Crystals of space group P-3m1 and their calculated minimum optical phonon frequency and effective electron mass

Listed below are minimum optical phonon frequency and effective electron mass for 16 crystals of space group P-3m1. None of the values is measured, since all come from PBEsol calculations in VASP.

```
crystal,min. optical phonon at Γ (cm⁻¹),electron mass (mₑ)
K3Cr2AgO8,10.39,2.48
CsMo2BiO8,23.54,1.42
BaLi2S2,128.25,0.65
Ba2MgO3,39.38,0.56
Sr3SeO2,79.15,0.44
Ca2MgS3,128.15,0.42
CsRbCl2,47.58,0.41
CaMg2P2,164.87,0.39
Cs2PtC2,26.61,0.31
YInN2,62.44,0.30
MgZnO2,82.24,0.30
Si2Ge,71.27,0.27
Sc3C2F,76.81,0.27
Y2GaInO6,-114.70,0.23
Na2AgI3,40.23,0.23
CaMg2Bi2,57.57,0.04
```

The table shows no clear relation between the minimum optical phonon frequency and the effective electron mass. Where a frequency in the table is negative, it should be read as imaginary. The structure is then not stable in this form. The calculations do not establish that all of these crystals can be made. Several exist only as theoretical structures.